## Crystals of three elements and their volume per atom, density and minimum direct gap

The table below covers 6 crystals of three elements. The volume per atom, density and minimum direct gap in it were calculated with PBE, using GPAW.

| crystal | structure | volume per atom (Å³) | density (g/cm³) | minimum direct gap (eV) |
|---|---|---|---|---|
| NaZnF3 | Pnma | 12.2 | 3.9 | 3.752 |
| ZnCd2S3 | I-4m2 | 23.8 | 4.5 | 1.230 |
| Ba2OsH6 | Fm-3m | 14.8 | 5.9 | 2.212 |
| CdHgS2 | Pmn2_1 | 26.5 | 5.9 | 0.288 |
| Y2InN3 | I4/mmm | 14.2 | 6.5 | 0.856 |
| HfTiC2 | R3m | 14.7 | 7.1 | 0.356 |

The density spans from 3.9 g/cm³ for NaZnF3 up to 7.1 g/cm³ for HfTiC2. There's a tendency here in the other direction. Where the minimum direct gap is larger, the density is usually lower. If you compare Y2InN3 with CdHgS2, it goes against the trend. Y2InN3 has the larger minimum direct gap (0.856 eV against 0.288 eV), and still its density (6.5 g/cm³) is higher than that of CdHgS2 (5.9 g/cm³). PBE usually gives volumes slightly larger than measured, and so densities slightly too low.